For 9 crystals of three elements, transverse speed of sound and shear modulus were calculated with MACE-MPA-0 using MACE 0.3.16. The results are given below.

| crystal | transverse speed of sound (km/s) | shear modulus (GPa) |
|---|---|---|
| In2Ag3Sn (P4/mmm) | 0.751 | 4.8 |
| GaTlP2 (R3m) | 2.048 | 24.2 |
| LiMg2Ag (Heusler) | 2.535 | 23.5 |
| Al4CuPt (P4/mmm) | 2.618 | 40.6 |
| FeCo2Pt (P4/mmm) | 2.788 | 94.2 |
| Hf4MoN5 (R-3m) | 2.958 | 111.6 |
| Ni3Si2Ge (Pmmn) | 2.989 | 62.3 |
| Co2CuRu (P-6m2) | 3.004 | 87.7 |
| SiCO4 (C222_1) | 4.774 | 61.8 |

The largest value of shear modulus is found for Hf4MoN5, the smallest for In2Ag3Sn. The two values are 111.6 GPa and 4.8 GPa. Crystals with a higher shear modulus mostly have a higher transverse speed of sound as well. Compare FeCo2Pt (shear modulus 94.2 GPa, transverse speed of sound 2.788 km/s) with SiCO4 (shear modulus 61.8 GPa, transverse speed of sound 4.774 km/s). Here the crystal with the higher shear modulus has the lower transverse speed of sound. Ni3Si2Ge and SiCO4 have nearly the same shear modulus (62.3 GPa and 61.8 GPa) but clearly different transverse speeds of sound (2.989 km/s and 4.774 km/s).